For 11 elemental crystals, we calculated the product of resistivity and mean free path, Drude plasma energy, density and Fermi velocity with PBE as implemented in VASP 6.6.1.

```
crystal,resistivity × mean free path (×10⁻¹⁶ Ω m²),Drude plasma energy (eV),density (g/cm³),mean Fermi velocity (×10⁵ m/s)
Ru (fcc),3.55,10.36,12.14,6.626
Sr (hcp),29.00,2.48,2.63,2.653
Co (bcc),4.09,7.81,8.87,3.192
Nb (bcc),3.95,9.09,8.43,5.440
Bi (bcc),6.65,10.02,11.00,13.176
Zr (bcc),5.74,6.33,6.63,4.059
In (I4/mmm),7.53,10.04,6.93,14.340
Sn (hcp),7.15,9.85,7.12,12.263
Li (bcc),9.39,6.72,0.57,8.359
Fe (bcc),5.41,6.71,8.19,3.972
Rb (bcc),25.67,3.74,1.56,7.317
```

A larger product of resistivity and mean free path generally goes with a lower density, although not in every case. A departure from this pattern appears for Sr and Li. The product of resistivity and mean free path is larger for Sr (29.00 ×10⁻¹⁶ Ω m²) than for Li (9.39 ×10⁻¹⁶ Ω m²), yet the density is higher for Sr (2.63 g/cm³) than for Li (0.57 g/cm³). A further exception is found for Bi relative to Nb. Its product of resistivity and mean free path of 6.65 ×10⁻¹⁶ Ω m² is larger than the value of 3.95 ×10⁻¹⁶ Ω m² for Nb. Its density, however, is higher, at 11.00 g/cm³ compared with 8.43 g/cm³. Across the table, the density spans from 0.57 g/cm³ for Li up to 12.14 g/cm³ for Ru.